Table of ionisation energy and minimum direct gap for films with (001) faces

For 9 films with (001) faces, the ionisation energy and minimum direct gap were calculated with RPBE in GPAW 26.7.0 and are given below. The structures used here come from an earlier relaxation with PBEsol.

| crystal | crystal structure | film | ionisation energy (eV) | minimum direct gap (eV) |
|---|---|---|---|---|
| GeO2(001) | Pbcn | 4.8 Å | 8.154 | 3.57 |
| Ti2SO3(001) | – | 9 Å, S at the surface | 7.050 | 2.14 |
| GeSnO4(001) | P2_1/c | 4.9 Å | 7.050 | 1.16 |
| Li2PtF6(001) | P4_2/mnm | 18.3 Å | 6.810 | 2.47 |
| ZrO2(001) | P4_2/mnm | 9.7 Å | 5.869 | 3.88 |
| LiI(001) | rock salt | 11.8 Å | 5.864 | 4.63 |
| HfO2(001) | I4_1/amd | 13.1 Å | 5.734 | 3.81 |
| GaN(001) | – | 8 Å, Ga at the surface | 4.520 | 1.91 |
| Na2S(001) | Pnma | 8.3 Å | 3.680 | 1.91 |

LiI(001) has the largest minimum direct gap in the table (4.63 eV), and GeSnO4(001) has the smallest minimum direct gap (1.16 eV). In this set, knowing the minimum direct gap gives no useful indication of the ionisation energy.